**Calculated formation energy and band gap of crystals of space group Ima2 that contain arsenic**

The table below lists the formation energy and band gap of 6 crystals of space group Ima2 that contain arsenic, all calculated with PBEsol in Quantum ESPRESSO 7.5.

| crystal | formation energy (eV/atom) | band gap (eV) |
|---|---|---|
| AlGa2InAsP3 | -0.355 | 1.1 |
| Ga2AsP | -0.350 | 1.0 |
| Ga4AsP2N | -0.259 | 0.0 |
| Al2SbAs | -0.245 | 0.4 |
| In2SbAs | -0.113 | 0.0 |
| GaTlAsP | -0.048 | 0.0 |

Of all the crystals in the table, GaTlAsP has the highest formation energy, -0.048 eV/atom, and AlGa2InAsP3 the lowest, -0.355 eV/atom. If we compare two crystals, the one with the higher formation energy will in most cases have the smaller band gap. Al2SbAs and Ga4AsP2N go against this. Although Al2SbAs has the higher formation energy of the two (-0.245 eV/atom and -0.259 eV/atom), its band gap of 0.4 eV is larger than the 0.0 eV of Ga4AsP2N. Measured band gaps are usually larger than those calculated with PBEsol.